For 9 films that contain oxygen, the table gives the electron affinity and minimum direct gap. These values come from calculations with vdW-DF, carried out in SIESTA 5.4.2. The geometry of each crystal comes from an earlier relaxation with PBE.

```
crystal	crystal structure	film	electron affinity (eV)	minimum direct gap (eV)
Al2O3(0001)	R-3c	6.6 Å	2.11	5.072
Ba2CaMoO6(110)	Fm-3m	6.0 Å	2.13	2.611
LiTaO3(11-20)	R3c	10.4 Å	3.31	3.424
AlGaO3(100)	C2/m	11.8 Å	3.94	3.074
PbSbAsO6(11-20)	P312	5.2 Å	3.97	2.878
TiO2(001)	rutile	7.4 Å	4.07	1.569
MgGeO3(001)	C2/c	10.3 Å	4.51	2.093
V2Cd2O7(110)	C2/m	11.1 Å	4.59	2.684
BiVO4(110)	I4_1/amd	10.5 Å	5.06	2.541
```

The minimum direct gap and the electron affinity tend to run against each other. Where the minimum direct gap is larger, the electron affinity is mostly smaller. One exception is AlGaO3(100) compared with Ba2CaMoO6(110). Although the minimum direct gap of AlGaO3(100) is larger, at 3.074 eV against 2.611 eV, its electron affinity of 3.94 eV is larger than the 2.13 eV of Ba2CaMoO6(110). No crystal in the table exceeds Al2O3(0001) in minimum direct gap, which reaches 5.072 eV there, and none falls below TiO2(001), at 1.569 eV.